Calculated effective electron mass and minimum direct gap for crystals of three elements

For 8 crystals of three elements, we calculated the effective electron mass and minimum direct gap with LDA, using SIESTA. The results are given below.

| crystal | electron mass (mₑ) | minimum direct gap (eV) |
|---|---|---|
| Ga2InN3 (P3m1) | 0.1 | 0.64 |
| Al2SbAs (P-4m2) | 0.1 | 0.70 |
| Ga4As3P (Cm) | 0.1 | 0.79 |
| HfSiC2 (P6_3mc) | 0.3 | 0.99 |
| Mg6HgTe7 (R3m) | 0.1 | 1.11 |
| KYSe2 (R-3m) | 0.5 | 2.54 |
| AlGa2N3 (P3m1) | 0.2 | 2.64 |
| HfSnO3 (R-3) | 1.0 | 2.93 |

The minimum direct gap mostly increases together with the effective electron mass. HfSiC2 departs from this trend. Its effective electron mass is larger than that of Mg6HgTe7 (0.3 mₑ against 0.1 mₑ), yet its minimum direct gap is smaller (0.99 eV against 1.11 eV). HfSnO3 has the largest minimum direct gap in the table, and Ga2InN3 has the smallest minimum direct gap.